The table lists the ionisation energy, band gap and electron affinity of 16 films that contain calcium, calculated with HSE06@PBE in GPAW. The geometries come from an earlier relaxation with PBE.

| crystal | crystal structure | film | ionisation energy (eV) | band gap (eV) | electron affinity (eV) |
|---|---|---|---|---|---|
| BaCaF4(11-20) | R-3m | 6.3 Å | 8.039 | 7.23 | 0.81 |
| SrCa2F6(110) | Immm | 9.8 Å | 9.652 | 8.49 | 1.16 |
| CaO(110) | rock salt | 8.6 Å | 4.791 | 3.43 | 1.36 |
| KCaCO3F(11-20) | P-6m2 | 12.9 Å | 7.106 | 5.63 | 1.48 |
| CaSeO3(110) | Pnma | 7.8 Å | 7.073 | 5.57 | 1.50 |
| CaBe2CS(11-20) | P3m1 | 5.1 Å | 3.818 | 2.05 | 1.77 |
| Ca3BN3(110) | P4/mmm | 12.6 Å | 3.510 | 1.73 | 1.78 |
| CaClF(11-20) | P6_3/mmc | 3.9 Å | 9.273 | 7.33 | 1.94 |
| CaSe(001) | rock salt | 17.9 Å | 5.392 | 3.30 | 2.09 |
| CaLiAs(10-10) | P-62m | 6.2 Å | 3.447 | 1.06 | 2.39 |
| Ca2Zn2SeS3(11-20) | P3m1 | 8.3 Å | 5.870 | 3.32 | 2.55 |
| CaMgH4(100) | P2_1/m | 11.5 Å | 6.477 | 3.76 | 2.71 |
| Ca2BrF3(111) | – | 13 Å, Br at the surface | 8.341 | 5.41 | 2.93 |
| CaGaGeH(11-20) | P3m1 | 6.2 Å | 4.255 | 0.83 | 3.42 |
| CaZn2As2(10-11) | P-3m1 | 12.9 Å | 5.050 | 1.46 | 3.59 |
| CaPbB4C4(100) | I422 | 10.8 Å | 4.848 | 1.04 | 3.81 |

As a tendency, the band gap is larger in those crystals whose ionisation energy is higher. The tendency does not hold for CaPbB4C4(100) and CaBe2CS(11-20). Although CaPbB4C4(100) has a higher ionisation energy (4.848 eV, compared with 3.818 eV), its band gap is smaller: 1.04 eV against 2.05 eV. The largest band gap in the table belongs to SrCa2F6(110), the smallest band gap to CaGaGeH(11-20).